Crystals that contain titanium: densities of states near the Fermi level

For 7 crystals that contain titanium, densities of states near the Fermi level were calculated with RPBE using SIESTA 5.4.2. The results are given below. Relaxation of the structures had been done separately with LDA. The mean atomic mass follows directly from the composition and is not a calculation result.

| crystal | structure | mean atomic mass (u) | DOS within 0.2 eV of the Fermi level (states/eV per atom) |
|---|---|---|---|
| TiH | P4_2/mmc | 24 | 0.55 |
| ZrTiN2 | R-3m | 42 | 0.37 |
| Ti3Co3Si2Ge | P-62m | 50 | 0.72 |
| La2TiRuO6 | P4/mmm | 52 | 0.24 |
| Ti3Pd3Si2Ge | P-62m | 66 | 0.52 |
| ZrTiGe2 | Amm2 | 71 | 0.40 |
| Ti3Ir3Si2Ge | P-62m | 94 | 0.66 |

Within this set, density of states near the Fermi level does not follow mean atomic mass in any clear way. The 3 crystals that contain silicon have a mean density of states near the Fermi level of 0.63 states/eV per atom. For the others the mean is 0.39 states/eV per atom.